The density and formation energy of crystals of space group R3m

Below are calculated values for 17 crystals of space group R3m. The table gives the density and formation energy, computed with r2SCAN in GPAW.

| crystal | density (g/cm³) | formation energy (eV/atom) |
|---|---|---|
| ZnAlPSe | 3.9 | -0.7959 |
| VCu3SeS3 | 4.3 | -0.6965 |
| MgSnSb2 | 4.6 | -0.1653 |
| SrZrPI | 5.1 | -1.2616 |
| SiSn3 | 5.1 | 0.1149 |
| In2AsP | 5.2 | -0.3867 |
| ScNbCS | 5.3 | -1.2661 |
| Si3Ge3PbC | 5.4 | 0.3816 |
| ZnCdTeSe | 5.6 | -0.6755 |
| GaBSbAs | 5.6 | -0.0246 |
| Cd2TeSe | 5.6 | -0.6413 |
| MgHgTe2 | 5.8 | -0.6347 |
| InBSbAs | 5.8 | 0.1066 |
| BiSb | 8.0 | -0.0111 |
| Tl3AsO3 | 8.3 | -0.9025 |
| AlCu2Ir | 11.2 | -0.2543 |
| HfWMoC2 | 12.6 | -0.2520 |

Here the formation energy and the density seem unrelated. Neither tracks the other in a clear way. Of all crystals in the table, HfWMoC2 has the highest density and ZnAlPSe the lowest. Calculations of this kind do not tell us whether each crystal can be made. Some of them exist only on paper.